What the table holds is the elastic constant C11, elastic constant C13 and density of 9 crystals of space group P4/mmm that contain cobalt, and every value comes from a PET-OMat-S calculation run in UPET 0.3.1.

| crystal | C11 (GPa) | C13 (GPa) | density (g/cm³) |
|---|---|---|---|
| NbAl2Co | 217.74 | 119 | 5.85 |
| Ti4CoNiRh2 | 181.30 | 147 | 7.48 |
| BeFeCo2 | 317.16 | 131 | 7.49 |
| TaCo2Ag | 293.31 | 173 | 12.36 |
| NbCo2Ru | 324.07 | 160 | 9.92 |
| MnCoNiPt | 249.96 | 127 | 12.16 |
| Al6Co3PtRu2 | 243.57 | 133 | 7.93 |
| Co2Ni5Pt | 268.68 | 147 | 10.97 |
| SrCoNO2 | 158.65 | 81 | 5.49 |

As a rough rule in this table, a higher density goes along with a higher elastic constant C13, with some exceptions. One exception is MnCoNiPt against Ti4CoNiRh2: MnCoNiPt has the higher density (12.16 g/cm³ against 7.48 g/cm³), yet its elastic constant C13 is lower, 127 GPa against 147 GPa. Similar density doesn't mean similar elastic constant C13, as TaCo2Ag (12.36 g/cm³) and MnCoNiPt (12.16 g/cm³) show with an elastic constant C13 of 173 GPa and 127 GPa respectively. Averaging the density over the 3 crystals that contain platinum gives 10.35 g/cm³. Over the others it gives 8.10 g/cm³.